Calculated quantities: change in volume per atom and distance to the site's neighbours. Set: 12 point defects in crystals that contain nitrogen. Method: MS2. Program: GPAW 26.7.0.

| crystal | crystal structure | defect | change in volume (%) | mean distance to neighbours (Å) |
|---|---|---|---|---|
| GaAlN2 | P-4m2 | 25% O | 2.44 | 1.949 |
| AlN | wurtzite | 25% Zn | 2.93 | 1.984 |
| Al5InN6 | P3m1 | 16.7% C | 2.85 | 2.011 |
| Al2PN | P3m1 | 25% Cd | 2.24 | 2.204 |
| Al2GaN3 | P3m1 | As-doped, cell of 24 atoms | 7.33 | 2.234 |
| GaN | wurtzite | P-doped, cell of 36 atoms | 3.39 | 2.241 |
| ZrTaCN | R3m | 25% Nb, +4.5% biaxial strain in the (0001) plane | 0.14 | 2.301 |
| ZrN | rock salt | 12.5% Li | -1.65 | 2.301 |
| ZrHf5N6 | C2/m | 16.7% O | 0.27 | 2.331 |
| Ca2N | R-3m | 25% C | 4.55 | 2.493 |
| Al3GaP2N2 | Pm | Sb-doped, cell of 32 atoms | 2.17 | 2.522 |
| Ti2AlN | P6_3/mmc | 25% Pb | 18.79 | 3.079 |

Of all entries, Ti2AlN with 25% Pb has the largest distance to the site's neighbours, 3.079 Å, and GaAlN2 with 25% O the smallest, 1.949 Å. Distance to the site's neighbours and change in volume per atom do not follow each other in any evident way here.